Calculation setup: PBEsol, code GPAW. The table gives lattice parameter a and minimum direct gap for 13 crystals with the cubic perovskite structure that contain oxygen.

```
crystal   a (Å)  minimum direct gap (eV)
ScBiO3   4.0222                      1.0
ZrSnO3   4.1208                      1.7
AlBiO3   3.7609                      1.9
SnSiO3   3.6797                      2.0
LaYO3    4.2621                      2.1
TaAgO3   3.9576                      2.1
KNbO3    3.9795                      2.2
PbZrO3   4.1344                      2.3
NaNbO3   3.9362                      2.4
SnPbO3   4.0672                      2.6
BaZrO3   4.1795                      3.3
YBO3     3.4394                      3.7
SrHfO3   4.1147                      3.9
```

Of all entries, LaYO3 has the largest lattice parameter a, at 4.2621 Å. YBO3 has the smallest, at 3.4394 Å. Sorted by lattice parameter a, the minimum direct gap values are scattered without a clear pattern. With lattice parameter a at 4.1208 Å and 4.1147 Å, ZrSnO3 and SrHfO3 are almost equal there, yet their minimum direct gap differs: 1.7 eV against 3.9 eV.